Substitution energy and change in volume per atom of point defects in crystals that contain antimony

Below you'll find substitution energy and change in volume per atom of 16 point defects in crystals that contain antimony, as calculated with rVV10 in the unnamed plane-wave code.

```
crystal      crystal structure                                                                defect  substitution energy (eV)  change in volume (%)
Ge2Sb2Te5                P-3m1                                            Ir-doped, cell of 36 atoms                     1.097                  −2.3
Sb2Te3                    R-3m                                            Co-doped, cell of 35 atoms                     0.947                  −2.3
Sc2GeSb2Te7               P3m1                                            As-doped, cell of 36 atoms                     1.393                  −1.8
SnSb2Te4                  R-3m                                            Al-doped, cell of 28 atoms                     0.434                  −1.7
Al2SbP                   P-4m2                                            Ge-doped, cell of 32 atoms                     0.678                  −1.4
Bi3SbTe6                   R3m                                            Ge-doped, cell of 40 atoms                     0.593                  −1.3
BiSb5Te6Se3                 Cm                                            Si-doped, cell of 30 atoms                     1.020                  −1.3
Ge2Sb4Te7Se                 Cm                                            Cd-doped, cell of 28 atoms                    −0.197                  −1.0
Bi3SbTe5Se                  Cm                                            Ge-doped, cell of 40 atoms                     0.360                  −0.8
GeSb2Te4                   R3m                                            In-doped, cell of 28 atoms                    −0.356                  −0.7
Sb2TeSe2                   R3m                                            As-doped, cell of 35 atoms                     1.155                  −0.7
SbTe                     P-3m1                                            As-doped, cell of 48 atoms                     0.365                  −0.6
ScGeSbTe4                  R3m                                            Hg-doped, cell of 28 atoms                     0.147                  −0.5
GeSb2Te3Se                 R3m  Cl-doped, −1.5% biaxial strain in the (0001) plane, cell of 28 atoms                    −0.376                   1.0
AlGe2SbTe5                P3m1                                            Sn-doped, cell of 36 atoms                     0.302                   1.5
AuGe2SbTe5                P3m1                                            Bi-doped, cell of 36 atoms                    −0.154                   2.4
```

Mostly, the crystals with a larger change in volume per atom show a lower substitution energy. As-doped Sb2TeSe2 goes against this: its change in volume per atom is larger than that of Al-doped SnSb2Te4 (−0.7 % against −1.7 %), yet its substitution energy is higher, 1.155 eV against 0.434 eV. One more exception concerns As-doped SbTe and Cd-doped Ge2Sb4Te7Se. The change in volume per atom is −0.6 % for As-doped SbTe and −1.0 % for Cd-doped Ge2Sb4Te7Se, so the change in volume per atom of As-doped SbTe is larger. Even so, As-doped SbTe ends up with a substitution energy of 0.365 eV, which is higher than the −0.197 eV of Cd-doped Ge2Sb4Te7Se.

For these defects, the charge is neutral and the reference for exchanged atoms is the pure elements.